For 6 crystals of space group P6_3mc that contain oxygen, the table gives the minimum direct gap, density and volume per atom as obtained from PBE calculations carried out with the unnamed plane-wave code. No calculation enters the mean atomic mass. It follows from the formula of each crystal.

```json
[
  {"crystal": "MgZn2O3", "minimum direct gap (eV)": 1.345, "density (g/cm³)": 4.575, "volume per atom (Å³)": 12.283, "mean atomic mass (u)": 33.84},
  {"crystal": "Na6MgO4", "minimum direct gap (eV)": 2.094, "density (g/cm³)": 2.491, "volume per atom (Å³)": 13.708, "mean atomic mass (u)": 20.57},
  {"crystal": "La4CdS6O", "minimum direct gap (eV)": 2.391, "density (g/cm³)": 5.308, "volume per atom (Å³)": 22.846, "mean atomic mass (u)": 73.03},
  {"crystal": "La4MgS6O", "minimum direct gap (eV)": 2.808, "density (g/cm³)": 4.843, "volume per atom (Å³)": 22.522, "mean atomic mass (u)": 65.69},
  {"crystal": "MgO", "minimum direct gap (eV)": 3.470, "density (g/cm³)": 2.731, "volume per atom (Å³)": 12.253, "mean atomic mass (u)": 20.15},
  {"crystal": "Li6MgO4", "minimum direct gap (eV)": 4.322, "density (g/cm³)": 2.105, "volume per atom (Å³)": 9.319, "mean atomic mass (u)": 11.81}
]
```

There is a general tendency in the table for the volume per atom to be larger when the mean atomic mass is higher. The trend does not hold for MgZn2O3 and Na6MgO4. With 33.84 u, MgZn2O3 has the higher mean atomic mass (against 20.57 u for Na6MgO4), but its volume per atom is smaller: 12.283 Å³ against 13.708 Å³. The volume per atom ranges from 9.319 Å³ for Li6MgO4 to 22.846 Å³ for La4CdS6O.